### Calculated density, mean nearest-neighbour distance and formation energy for crystals of space group Pnma

Below, the table shows the density, mean nearest-neighbour distance and formation energy of 11 crystals of space group Pnma, as we calculate them with SevenNet-l3i5 in SevenNet. Unlike the other columns, the mean atomic mass is not a calculated result but follows from the formula.

| crystal | density (g/cm³) | mean nearest-neighbour distance (Å) | mean atomic mass (u) | formation energy (eV/atom) |
|---|---|---|---|---|
| HfPtSi | 13.65 | 2.574 | 133.89 | -1.11 |
| ZrPtSi | 10.46 | 2.590 | 104.80 | -1.17 |
| HfMoSi | 10.05 | 2.589 | 100.84 | -0.73 |
| TiPtSi | 10.00 | 2.490 | 90.34 | -1.02 |
| CoReB | 14.11 | 2.177 | 85.32 | -0.30 |
| PbZrO3 | 7.89 | 2.219 | 69.28 | -2.43 |
| PbSO3 | 6.15 | 1.750 | 57.45 | -1.30 |
| CoP | 6.53 | 2.201 | 44.95 | -0.62 |
| MnP | 5.97 | 2.269 | 42.96 | -0.66 |
| CdTiO3 | 6.08 | 2.043 | 41.65 | -2.23 |
| Li2HIO | 2.64 | 1.714 | 31.56 | -1.48 |

Of all the crystals here, ZrPtSi shows the largest mean nearest-neighbour distance, at 2.590 Å, while Li2HIO shows the smallest mean nearest-neighbour distance, at 1.714 Å. The mean nearest-neighbour distance and the mean atomic mass mostly rise together: a larger mean nearest-neighbour distance usually comes with a higher mean atomic mass. The trend breaks for MnP and CoReB. Although the mean nearest-neighbour distance of MnP is larger (2.269 Å, compared with 2.177 Å for CoReB), the mean atomic mass of MnP is lower (42.96 u, compared with 85.32 u). The mean nearest-neighbour distance does not move steadily in either direction through the series TiPtSi 2.490 Å, ZrPtSi 2.590 Å, HfPtSi 2.574 Å, in which one element moves down its group.